## Heat capacity at 300 K and shear modulus of crystals of space group Pm-3n, calculated values

This entry collects the heat capacity at 300 K and shear modulus of 13 crystals of space group Pm-3n. The values are results of PBEsol calculations performed with Quantum ESPRESSO 7.5.

```
crystal  isobaric heat capacity at 300 K (J/(K·mol of atoms))  shear modulus (GPa)
Mo3Si                                                      23               140.49
AlMo3                                                      23               131.01
Mo3Ge                                                      24               130.28
GaMo3                                                      24               128.12
Nb3Ir                                                      24               108.18
Nb3Os                                                      24                96.09
Ta3Sb                                                      25                91.99
Nb3Sb                                                      24                89.18
Ta3Au                                                      25                75.72
Zr3Hg                                                      25                65.88
Zr3Au                                                      25                59.73
Hf3Ge                                                      25                49.57
Al3Pt                                                      24                48.07
```

Of the crystals in the table, Mo3Si has the highest shear modulus, at 140.49 GPa, and Al3Pt the lowest, at 48.07 GPa. A tendency is apparent: the heat capacity at 300 K is mostly lower in those crystals where the shear modulus is higher. The tendency does not hold for Ta3Sb and Al3Pt. With a shear modulus of 91.99 GPa, Ta3Sb lies above Al3Pt at 48.07 GPa, yet the heat capacity at 300 K of Ta3Sb is higher, with 25 J/(K·mol of atoms) against 24 J/(K·mol of atoms).